This table gives the maximum shift of a host atom, outward shift of the neighbours and gap between filled and empty levels of 7 point defects in crystals that contain magnesium. Every value was computed with PBEsol using VASP.

| crystal | crystal structure | defect | max. shift of a host atom (Å) | mean outward shift of neighbours (Å) | gap between filled and empty levels (eV) |
|---|---|---|---|---|---|
| MgZnAl4O8 | F-43m | O vacancy (next to 3 Al and 1 Mg), cell of 27 atoms | 0.189 | -0.050 | 2.4 |
| Mg2AlIN2 | I-4m2 | Mg-on-Al antisite, cell of 30 atoms | 0.180 | 0.177 | 0.0 |
| Li6MgCl8 | Fm-3m | Cl vacancy (5-fold site), cell of 29 atoms | 0.161 | -0.002 | 0.5 |
| Mg2ZnCd2Te5 | Cm | Zn-on-Cd antisite (site 1 of 2), cell of 30 atoms | 0.159 | -0.150 | 1.3 |
| Mg4SiGeO8 | P3m1 | Si-on-Mg antisite (site 2 of 2), cell of 28 atoms | 0.131 | 0.039 | 0.8 |
| Mg3CdS4 | R3m | Mg-on-Cd antisite, −1.5% biaxial strain in the (111) plane, cell of 32 atoms | 0.075 | -0.075 | 2.7 |
| MgTaNbO6 | P-42_1m | Nb-on-Ta antisite, cell of 36 atoms | 0.006 | -0.003 | 2.4 |

Among all entries, the Mg-on-Al antisite in Mg2AlIN2 shows the largest outward shift of the neighbours (0.177 Å) and the Zn-on-Cd antisite in Mg2ZnCd2Te5 the smallest (-0.150 Å). As a rule, though not always, the entries with a larger outward shift of the neighbours show a smaller gap between filled and empty levels. Consider the O vacancy in MgZnAl4O8 and the Zn-on-Cd antisite in Mg2ZnCd2Te5. Although the outward shift of the neighbours of the O vacancy in MgZnAl4O8 is larger (-0.050 Å against -0.150 Å), its gap between filled and empty levels is larger: 2.4 eV against 1.3 eV.